Surface energy and mean nearest-neighbour distance of films that contain sodium: calculated values

Scope: 6 films that contain sodium. Quantities: surface energy and mean nearest-neighbour distance. Method: SevenNet-l3i5+D3(BJ), run in SevenNet.

```
crystal	crystal structure	film	surface energy (J/m²)	mean nearest-neighbour distance (Å)
Na3Bi(110)	Fm-3m	16.1 Å	0.4	3.180
Na2MgPb(10-10)	P6_3/mmc	17.8 Å	0.6	3.074
Na3Ag2Cl5(100)	C2/m	11.5 Å	0.6	2.613
NaZnP(100)	P4/nmm	6.0 Å	0.7	2.566
NaF(110)	rock salt	6.6 Å	0.9	2.244
CsNa2BO3(100)	Pmmn	8.8 Å	0.9	1.884
```

Sorting by mean nearest-neighbour distance shows a tendency: a larger mean nearest-neighbour distance is usually paired with a lower surface energy.